## Computed defect formation energy, maximum shift of a host atom and density of states near the Fermi level across point defects in crystals that contain niobium

Here we collect 13 point defects in crystals that contain niobium and their defect formation energy, maximum shift of a host atom and density of states near the Fermi level. Every value was calculated with PBE, using the unnamed code.

| crystal | crystal structure | defect | defect formation energy (eV) | max. shift of a host atom (Å) | DOS within 0.4 eV of the Fermi level (states/eV per atom) |
|---|---|---|---|---|---|
| NbN | WC type | N interstitial, −0.5% biaxial strain in the (0001) plane, cell of 37 atoms | 6.4 | 0.626 | 0.2 |
| BaSrNb2O6 | P4/mmm | O vacancy (4-fold site), cell of 29 atoms | 6.2 | 0.062 | 0.3 |
| HfTaNb2C3 | R3m | Hf vacancy, cell of 27 atoms | 3.8 | 0.114 | 0.4 |
| Nb2W | P-3m1 | W vacancy, +1% biaxial strain in the (0001) plane, cell of 26 atoms | 3.8 | 0.068 | 1.0 |
| Ta2Nb3N5 | P-6m2 | Nb vacancy (site 1 of 2), cell of 39 atoms | 3.6 | 0.158 | 0.2 |
| ScNbInC | P6_3mc | Nb-on-In antisite, cell of 32 atoms | 1.9 | 0.050 | 0.5 |
| NbAlN2 | P-3m1 | Nb vacancy, +2.4% biaxial strain in the (0001) plane, cell of 35 atoms | 1.5 | 0.616 | 0.2 |
| Ti2Ta2NbC5 | Cm | Nb-on-Ti antisite (site 1 of 2), cell of 30 atoms | 0.8 | 0.030 | 0.3 |
| NbCrW2P2 | P4mm | W-on-Nb antisite, cell of 24 atoms | 0.7 | 0.032 | 0.6 |
| NbAl10Mo | R-3 | Mo-on-Al antisite (next to 9 Al and 3 Nb), cell of 48 atoms | 0.3 | 0.060 | 0.3 |
| TaNbVN3 | Amm2 | V-on-Nb antisite, cell of 30 atoms | 0.1 | 0.036 | 0.2 |
| Nb2AsP | Imm2 | P-on-As antisite, +2% biaxial strain in the (001) plane, cell of 36 atoms | −0.6 | 0.049 | 0.3 |
| Nb2CN | Imm2 | N-on-C antisite, cell of 32 atoms | −1.9 | 0.012 | 0.5 |

Of all crystals in the table, the N interstitial in NbN has the largest maximum shift of a host atom (0.626 Å) and the N-on-C antisite in Nb2CN the smallest maximum shift of a host atom (0.012 Å). There is a rough trend that the defect formation energy is higher where the maximum shift of a host atom is larger. The Nb vacancy in NbAlN2 and the O vacancy in BaSrNb2O6 go the other way. Although the maximum shift of a host atom of the Nb vacancy in NbAlN2 (0.616 Å) is larger than that of the O vacancy in BaSrNb2O6 (0.062 Å), the defect formation energy of the Nb vacancy in NbAlN2 (1.5 eV) is lower than that of the O vacancy in BaSrNb2O6 (6.2 eV). We see this again for the P-on-As antisite in Nb2AsP compared with the Nb-on-Ti antisite in Ti2Ta2NbC5: the maximum shift of a host atom is 0.049 Å for the P-on-As antisite in Nb2AsP and 0.030 Å for the Nb-on-Ti antisite in Ti2Ta2NbC5, so the P-on-As antisite in Nb2AsP has the larger maximum shift of a host atom, but the defect formation energy of the P-on-As antisite in Nb2AsP is lower at −0.6 eV versus 0.8 eV. These are neutral defects, with energies given for exchange of atoms with the pure elements.